This page collects calculated lattice parameter c and density of states near the Fermi level for 11 crystals with the rutile structure. The calculations were carried out in SIESTA at the LDA level.

<table>
<tr><th>crystal</th><th>c (Å)</th><th>DOS within 0.2 eV of the Fermi level (states/eV per atom)</th></tr>
<tr><td>OsO2</td><td>3.1690</td><td>0.457</td></tr>
<tr><td>Ti2N</td><td>2.9858</td><td>0.470</td></tr>
<tr><td>MgSi2</td><td>5.2654</td><td>0.487</td></tr>
<tr><td>NbO2</td><td>2.8793</td><td>0.505</td></tr>
<tr><td>NbS2</td><td>3.2811</td><td>0.517</td></tr>
<tr><td>WS2</td><td>3.1717</td><td>0.534</td></tr>
<tr><td>MgGe2</td><td>5.1673</td><td>0.551</td></tr>
<tr><td>PbSe2</td><td>4.2875</td><td>0.894</td></tr>
<tr><td>VSe2</td><td>3.3184</td><td>0.929</td></tr>
<tr><td>NiO2</td><td>2.8711</td><td>0.962</td></tr>
<tr><td>CuO2</td><td>2.9634</td><td>0.976</td></tr>
</table>

For CuO2, a density of states near the Fermi level of 0.976 states/eV per atom is calculated, which is the highest in the table. The lowest density of states near the Fermi level is that of OsO2, 0.457 states/eV per atom. When the density of states near the Fermi level and the lattice parameter c are compared across the table, no consistent relation is found.